This table collects calculated maximum atomic spin moment and maximum gap near the Fermi level for 8 point defects in crystals that contain niobium, obtained with PBEsol in SIESTA. The structures were not relaxed with the method used here but with r2SCAN.

<table>
<tr><th>crystal</th><th>crystal structure</th><th>defect</th><th>max. spin moment of an atom (μB)</th><th>max. gap near the Fermi level (eV)</th></tr>
<tr><td>LaNbO4</td><td>C2/c</td><td>Sr-doped, cell of 24 atoms</td><td>0.082</td><td>4.1</td></tr>
<tr><td>Li2TaNbO6</td><td>R3</td><td>Hf-doped, cell of 40 atoms</td><td>0.148</td><td>3.4</td></tr>
<tr><td>NbInO4</td><td>P2/c</td><td>Ti-doped, cell of 24 atoms</td><td>0.153</td><td>3.0</td></tr>
<tr><td>Lu2TaNbO8</td><td>P2</td><td>Lu vacancy (site 2 of 2), cell of 23 atoms</td><td>0.507</td><td>2.7</td></tr>
<tr><td>LiNbO3</td><td>R3c</td><td>Lu-doped, cell of 40 atoms</td><td>0.641</td><td>2.7</td></tr>
<tr><td>Ba2LaNbO6</td><td>C2/m</td><td>La vacancy, cell of 39 atoms</td><td>0.570</td><td>2.5</td></tr>
<tr><td>Na2TaNbO6</td><td>C2</td><td>Nb interstitial, cell of 31 atoms</td><td>0.613</td><td>2.4</td></tr>
<tr><td>NbSbO4</td><td>Pna2_1</td><td>Nb interstitial, cell of 49 atoms</td><td>0.490</td><td>0.7</td></tr>
</table>

Of all entries, Lu-doped LiNbO3 has the largest maximum atomic spin moment (0.641 μB) and Sr-doped LaNbO4 the smallest maximum atomic spin moment (0.082 μB). Crystals with a larger maximum atomic spin moment tend to have a smaller maximum gap near the Fermi level. Lu-doped LiNbO3 has a larger maximum atomic spin moment than the Nb interstitial in NbSbO4, 0.641 μB against 0.490 μB. Its maximum gap near the Fermi level is nevertheless larger, 2.7 eV against 0.7 eV.